**Crystals that contain zinc: minimum direct gap, density, formation energy and volume per atom**

Here are 8 crystals that contain zinc, each with its minimum direct gap, density, formation energy and volume per atom. The numbers come from calculations with PBEsol, run in Quantum ESPRESSO 7.5.

| crystal | minimum direct gap (eV) | density (g/cm³) | formation energy (eV/atom) | volume per atom (Å³) |
|---|---|---|---|---|
| Zn6TeSe3S2 (P3m1) | 0.261 | 5.1 | -0.634 | 22.1 |
| NaLaZn2Cd2P4 (Pm) | 0.699 | 5.1 | -0.505 | 20.8 |
| CdZnS2 (Pm) | 1.244 | 4.6 | -0.698 | 21.9 |
| MgZnSe2 (R3m) | 1.562 | 4.3 | -0.918 | 24.2 |
| Mg3ZnSe4 (P3m1) | 1.872 | 3.8 | -1.063 | 25.1 |
| Zn2BeSeS2 (P3m1) | 1.940 | 4.2 | -0.794 | 18.5 |
| Zn2Al3GaO8 (R-3m) | 3.573 | 5.0 | -2.487 | 9.7 |
| Rb2BaZnF6 (P4/mmm) | 3.942 | 4.0 | -2.822 | 20.3 |

As a rule, the minimum direct gap is smaller where the formation energy is higher. NaLaZn2Cd2P4 and Zn6TeSe3S2 break the pattern. The formation energy of NaLaZn2Cd2P4, -0.505 eV/atom, is higher than the -0.634 eV/atom of Zn6TeSe3S2. Even so, its minimum direct gap is larger: 0.699 eV against 0.261 eV.